Crystals that contain lead and their mean nearest-neighbour distance and effective hole mass

For 20 crystals that contain lead, the mean nearest-neighbour distance and effective hole mass were calculated with PBEsol. The calculations were run in GPAW 26.7.0, and the results are collected in the table below.

```
crystal                    mean nearest-neighbour distance (Å)  hole mass (mₑ)
Ba2WPbO6 (I4/m)                                          2.139           0.399
HfSnPb2O6 (I4mm)                                         2.137           0.661
SrZrTiPbO6 (Pmm2)                                        2.054           0.544
WPbO4 (P2_13)                                            1.869           4.280
Ba2HfPbO6 (Fm-3m)                                        2.258           1.163
ZnPbSe2 (P3m1)                                           2.557           0.432
CsNaPb2I6 (P4/mmm)                                       3.365           0.116
Pb2Sb3AsO12 (P312)                                       2.009           0.667
MgPbTeSe (P3m1)                                          2.760           0.444
Ba3Pb3P4S16 (C2/m)                                       2.270           0.880
Pb6Te3SeS2 (P31m)                                        2.911           0.430
Cs2Pb2Br3Cl3 (Fmmm)                                      3.084           0.148
Zn5PbTe6 (P3m1)                                          2.660           0.319
Cs2SnPbBrCl5 (P4/mmm)                                    3.010           0.095
KPbBr3 (cubic perovskite)                                3.172           0.126
SrTaPbBiO6 (Amm2)                                        2.073           0.623
Ti2SnPb3O9 (P4mm)                                        2.048           0.571
KPbCl3 (cubic perovskite)                                3.023           0.163
Cd2Pb2Te3Se (P3m1)                                       2.861           0.684
CsPbI3 (I4/mcm)                                          3.302           0.184
```

Crystals with a larger mean nearest-neighbour distance tend to have a smaller effective hole mass. The tendency does not hold for Cd2Pb2Te3Se and Ba2WPbO6. Of the two, Cd2Pb2Te3Se has the larger mean nearest-neighbour distance, at 2.861 Å compared with 2.139 Å. Its effective hole mass, however, is larger: 0.684 mₑ compared with 0.399 mₑ. The effective hole mass ranges from 0.095 mₑ for Cs2SnPbBrCl5 to 4.280 mₑ for WPbO4.

Not all of these crystals are necessarily possible to make. Calculations of this kind cannot show this, and some crystals exist only on paper.